# Calculated lattice parameter b, volume per atom, formation energy and lattice parameter c of crystals of space group Cmmm that contain boron

The following table holds the lattice parameter b, volume per atom, formation energy and lattice parameter c of 8 crystals of space group Cmmm that contain boron. The values come from calculations in SevenNet with SevenNet-l3i5.

| crystal | b (Å) | volume per atom (Å³) | formation energy (eV/atom) | c (Å) |
|---|---|---|---|---|
| AlFe2B2 | 11.0443 | 9.245 | -0.442 | 2.900 |
| Cr2AlB2 | 11.0566 | 9.501 | -0.514 | 2.942 |
| MgMn2B2 | 12.2037 | 10.045 | -0.285 | 2.839 |
| UOsB4 | 9.4198 | 10.206 | -0.501 | 3.542 |
| UReB4 | 9.3424 | 10.289 | -0.534 | 3.616 |
| UWB4 | 9.3988 | 10.517 | -0.521 | 3.651 |
| Sc2InBN4 | 9.6505 | 10.985 | -0.482 | 2.883 |
| RuWMoB2 | 8.3268 | 11.293 | -0.313 | 3.255 |

The lattice parameter b and the volume per atom tend to move in opposite directions: where the lattice parameter b is larger, the volume per atom is mostly smaller. Compared with AlFe2B2, MgMn2B2 has a larger lattice parameter b (12.2037 Å against 11.0443 Å) but a volume per atom that is larger (10.045 Å³ against 9.245 Å³). This pair runs against the tendency. In the table, the volume per atom of RuWMoB2 (11.293 Å³) is the largest, and that of AlFe2B2 (9.245 Å³) the smallest.